Values of density and volume per atom for 7 crystals that contain tellurium are given below. They were calculated with VASP 6.6.1 at the PBE+D4 level.

<table>
<tr><th>crystal</th><th>structure</th><th>density (g/cm³)</th><th>volume per atom (Å³)</th></tr>
<tr><td>CdTe</td><td>zinc blende</td><td>5.75</td><td>34.65</td></tr>
<tr><td>Ge2Sb2Te5</td><td>Cm</td><td>6.12</td><td>30.95</td></tr>
<tr><td>TiTe2</td><td>CdI2 type</td><td>6.53</td><td>25.71</td></tr>
<tr><td>PbTe</td><td>rock salt</td><td>8.24</td><td>33.74</td></tr>
<tr><td>Bi4Te3</td><td>R-3m</td><td>8.54</td><td>33.85</td></tr>
<tr><td>NbTe</td><td>WC type</td><td>8.66</td><td>21.14</td></tr>
<tr><td>NbTe</td><td>CsCl type</td><td>9.39</td><td>19.50</td></tr>
</table>

Crystals with a larger volume per atom mostly have a lower density. An exception: Bi4Te3 has a larger volume per atom than Ge2Sb2Te5 (33.85 Å³ against 30.95 Å³), yet its density of 8.54 g/cm³ is higher than the 6.12 g/cm³ of Ge2Sb2Te5. Density equals mean atomic mass over volume per atom. For Bi4Te3 the volume is larger, but the mean mass is also larger: 174 u compared with 114 u for Ge2Sb2Te5. The mass wins, so Bi4Te3 is denser. The highest density is found for NbTe (CsCl type), with 9.39 g/cm³. The lowest is found for CdTe, with 5.75 g/cm³.